### Overview of heat capacity at 300 K, basal-plane phonon-limited hole mobility at 300 K and entropy at 298 K for crystals that contain selenium

I've put the heat capacity at 300 K, basal-plane phonon-limited hole mobility at 300 K and entropy at 298 K of 6 crystals that contain selenium into the table below. The figures come from PBEsol calculations run in Quantum ESPRESSO. Mobilities combine HSE06 bands (VASP) with GGA electron–phonon couplings (Quantum ESPRESSO).

```
crystal  structure  isobaric heat capacity at 300 K (J/(K·mol of atoms))  basal-plane phonon-limited hole mobility at 300 K (cm²/(V s))  entropy at 298 K (J/(K·mol of atoms))
BPSe4          I-4                                                 21.54                                                            242                                   30.6
ZnSe      wurtzite                                                 23.76                                                             83                                   36.4
NaYSe2        R-3m                                                 24.56                                                             44                                   37.3
Zn2TeSe      P-4m2                                                 24.00                                                            183                                   38.7
Cd2SeS       P-4m2                                                 23.66                                                             47                                   39.7
CdSe      wurtzite                                                 24.10                                                             45                                   43.4
```

The basal-plane phonon-limited hole mobility at 300 K is highest for BPSe4, at 242 cm²/(V s), and lowest for NaYSe2, at 44 cm²/(V s). There is a general tendency for the heat capacity at 300 K to be lower where the basal-plane phonon-limited hole mobility at 300 K is higher. Take Zn2TeSe and Cd2SeS, which do not fit: the basal-plane phonon-limited hole mobility at 300 K of Zn2TeSe is higher (183 cm²/(V s), against 47 cm²/(V s) for Cd2SeS), whilst its heat capacity at 300 K is higher (24.00 J/(K·mol of atoms), against 23.66 J/(K·mol of atoms)).